**Crystals that contain manganese: maximum atomic spin moment and band gap on the k-point mesh**

For 14 crystals that contain manganese the table gives maximum atomic spin moment and band gap on the k-point mesh. The numbers were calculated with PBE+U, run in VASP. A gap below 0.1 eV counts as zero.

```
crystal     structure  max. spin moment of an atom (μB)  gap on the k-point mesh (eV)
LaMn2PbO6         R32                              3.70                          0.00
MnAgSi2O6        C2/c                              3.99                          0.00
Ba2ScMn3O8     P4/mmm                              4.12                          0.00
Mn3TlO4         Fm-3m                              4.20                          0.00
Na14MnCoO9         P3                              4.51                          0.96
Mn4InO8        P6_3mc                              4.53                          0.00
CaV4Mn3O12         Cm                              4.53                          0.29
V2MnSnO6       P2_1/m                              4.61                          0.85
Mn2TeSe2O8       C2/c                              4.62                          3.00
MnPdP2O7         C2/c                              4.65                          1.40
KMn2CdF7         Imma                              4.67                          1.86
MnPbF4         I4_1/a                              4.67                          4.30
Li2TiMnF8         I-4                              4.68                          2.43
LiZr2MnF11       C2/m                              4.69                          4.20
```

The largest maximum atomic spin moment belongs to LiZr2MnF11, at 4.69 μB, and the smallest maximum atomic spin moment to LaMn2PbO6, at 3.70 μB. On the whole, the crystals with a larger band gap on the k-point mesh are also the ones with a larger maximum atomic spin moment. Mn2TeSe2O8 breaks this: its band gap on the k-point mesh is larger than that of KMn2CdF7, 3.00 eV against 1.86 eV, yet its maximum atomic spin moment is smaller, 4.62 μB against 4.67 μB.